Here we have 14 point defects in crystals that contain lithium. For each one, the defect formation energy and outward shift of the neighbours were calculated with PBEsol in Quantum ESPRESSO.

| crystal | crystal structure | defect | defect formation energy (eV) | mean outward shift of neighbours (Å) |
|---|---|---|---|---|
| LiHS | Pmc2_1 | H vacancy (site 2 of 2), cell of 23 atoms | 1.70 | 0.443 |
| Li3TlTe3 | Pm-3m | Te vacancy, cell of 27 atoms | -0.20 | 0.198 |
| CaLi4MgSi2 | R3m | Ca-on-Li antisite (next to 3 Li and 3 Si), cell of 32 atoms | 0.16 | 0.186 |
| LiTiCrO4 | Imma | Li-on-Cr antisite, cell of 28 atoms | 0.76 | 0.104 |
| LiSc2Co | Heusler | Sc-on-Li antisite, cell of 32 atoms | 0.84 | 0.094 |
| LiGaPd2 | Heusler | Pd-on-Li antisite, cell of 32 atoms | 0.93 | 0.071 |
| Li4Zn4As3P | P-43m | Li-on-Zn antisite, cell of 24 atoms | -0.15 | 0.017 |
| LiO | P6_3/mmc | Li vacancy (site 2 of 2), cell of 31 atoms | 3.33 | 0.012 |
| Li2AuGe | F-43m | Au-on-Li antisite (next to 4 Ge and 4 Li), cell of 32 atoms | 0.97 | -0.004 |
| LiPd7 | Fm-3m | Pd vacancy (next to 12 Pd), cell of 31 atoms | 1.76 | -0.047 |
| LiAl | R-3m | Li-on-Al antisite, +2% biaxial strain in the (111) plane, cell of 32 atoms | -0.45 | -0.048 |
| Li4ZnRh2Pb | R3m | Li vacancy (site 4 of 4), cell of 31 atoms | 1.32 | -0.063 |
| Na4LiF5 | R-3m | Li-on-Na antisite (site 2 of 2), cell of 30 atoms | -0.35 | -0.157 |
| Li2CdPd | Heusler | Li vacancy, cell of 31 atoms | 1.04 | -0.184 |

The Li vacancy in LiO has the highest defect formation energy here, 3.33 eV. The Li-on-Al antisite in LiAl has the lowest, -0.45 eV. Put the defect formation energy next to the outward shift of the neighbours. No clear pattern shows up in this set. These are neutral defects. Their energies count atoms as exchanged with the pure elements.